Below are the density of states near the Fermi level and change in volume per atom for 7 point defects in crystals that contain silicon, calculated with r2SCAN as implemented in VASP.

| crystal | crystal structure | defect | DOS within 0.4 eV of the Fermi level (states/eV per atom) | change in volume (%) |
|---|---|---|---|---|
| Si3Sn | Pmma | 25% Ga | 0.1 | −2.947 |
| CoSi | CsCl type | 12.5% Zn | 0.5 | 2.830 |
| NiSi | P2_13 | 25% Sn | 0.4 | 12.580 |
| Si5Ge3Sn3C5 | Pm | 10% B | 0.1 | 0.587 |
| Ti3TaSi4 | Pmmm | 6.25% Sn | 0.6 | 2.390 |
| Zr2TiPdSi4 | Pm | 12.5% Ge | 0.4 | 0.999 |
| W2MoSi4Ge2 | Fmm2 | Ti-doped, cell of 27 atoms | 0.2 | 0.454 |

As a rough rule in this table, the change in volume per atom is larger for crystals whose density of states near the Fermi level is higher, although not every pair follows it. The trend breaks for Ti3TaSi4 with 6.25% Sn relative to NiSi with 25% Sn, where a higher density of states near the Fermi level (0.6 states/eV per atom rather than 0.4 states/eV per atom) comes with a change in volume per atom that is smaller, namely 2.390 % rather than 12.580 %.